Each row is one of 8 crystals of space group Cm. The columns give the mean nearest-neighbour distance, density and formation energy. These are calculated values (MACE-MPA-0, MACE 0.3.16).

| crystal | mean nearest-neighbour distance (Å) | density (g/cm³) | formation energy (eV/atom) |
|---|---|---|---|
| AlGa2InPN3 | 2.032 | 5.1 | -0.38 |
| MgZnGe2O4 | 1.974 | 4.6 | -1.56 |
| Ge2Sb2Te5 | 2.848 | 5.8 | -0.10 |
| La4S5O | 2.682 | 4.7 | -2.40 |
| V4GeSn3 | 2.569 | 6.7 | 0.23 |
| Y2ScNbO7 | 1.992 | 3.9 | -3.42 |
| MgZn2O3 | 1.993 | 4.6 | -1.96 |
| HgZnTe2 | 2.732 | 6.5 | -0.34 |

- Of all crystals in the table, V4GeSn3 has the highest density (6.7 g/cm³). Y2ScNbO7 has the lowest density (3.9 g/cm³).
- Compare the formation energy and density columns. Mostly, where the formation energy is higher, the density is higher too.
- The trend is not strict. For MgZnGe2O4 the formation energy is -1.56 eV/atom, for La4S5O it is -2.40 eV/atom. So MgZnGe2O4 has the higher formation energy. But the density of MgZnGe2O4 (4.6 g/cm³) is lower than that of La4S5O (4.7 g/cm³).